For this exercise I calculated the Fermi velocity and volume per atom of 11 crystals of space group P3m1 with PBE, running GPAW 26.7.0, and collected the results in the table below. Only the mean atomic mass is not a calculated result here. The formula determines it. Measured volumes are usually slightly smaller than those from PBE, and measured densities correspondingly slightly higher.

| crystal | mean atomic mass (u) | mean Fermi velocity (×10⁵ m/s) | volume per atom (Å³) |
|---|---|---|---|
| AlFePN | 31.95 | 2.7 | 15.1 |
| NbVCN | 42.47 | 2.7 | 10.2 |
| NbVN2 | 42.97 | 2.6 | 12.0 |
| NbVB | 51.55 | 3.1 | 13.2 |
| CoCu | 61.24 | 4.6 | 11.5 |
| ZrNbC | 65.38 | 2.7 | 15.4 |
| RuWN2 | 78.23 | 3.5 | 11.5 |
| Mo2GeSn | 95.81 | 3.4 | 20.6 |
| VSnPbC | 97.22 | 2.5 | 21.1 |
| InCuAu | 125.11 | 9.9 | 18.1 |
| InCuSnBi | 126.51 | 8.3 | 26.0 |

As a rule, where the volume per atom is larger, the mean atomic mass is higher too. There are exceptions, such as AlFePN and CoCu: AlFePN has the larger volume per atom (15.1 Å³ against 11.5 Å³), yet its mean atomic mass is lower (31.95 u against 61.24 u). Among the 3 crystals that contain tin, the volume per atom averages 22.6 Å³. The remaining crystals average 13.4 Å³.